### Volume per atom and minimum direct gap of selected crystals of space group P4/mmm

Calculation setup: PBE, code unnamed. The table gives volume per atom and minimum direct gap for 17 crystals of space group P4/mmm. With PBE, volumes are usually a bit larger than measured. The densities are a bit low as a result.

```
crystal,volume per atom (Å³),minimum direct gap (eV)
Ti2SiPbO6,12.01,1.76
CaTi2PbO6,12.09,2.06
ZrHfO4,11.10,3.36
LaZr2CuO6,13.98,1.16
Ba2ZrTiO6,14.03,2.33
La2YAlO6,13.67,1.88
Hf3TiO8,10.66,1.41
ZrHf3O8,11.07,3.49
SrCaTi2O6,11.95,1.95
BaSc2HfO6,13.11,1.66
Ba2ZrHfO6,15.00,3.47
Li2ZnSeO,12.87,0.39
NaCa2Ta3O10,14.50,2.63
Ba2SrTi3O9,12.72,2.00
Sr3HfTi2O9,12.95,2.05
Ba2TaGaO6,13.63,1.83
Ba2HfTiO6,13.97,1.95
```

The volume per atom of Ba2ZrHfO6 is the largest in the set (15.00 Å³), and that of Hf3TiO8 is the smallest (10.66 Å³). In this set, minimum direct gap does not follow volume per atom in any clear way. The 6 crystals that contain barium have a mean volume per atom of 13.74 Å³, the rest a mean of 12.44 Å³. Li2ZnSeO and Ba2SrTi3O9 have nearly the same volume per atom (12.87 Å³ and 12.72 Å³) but clearly different minimum direct gap (0.39 eV and 2.00 eV).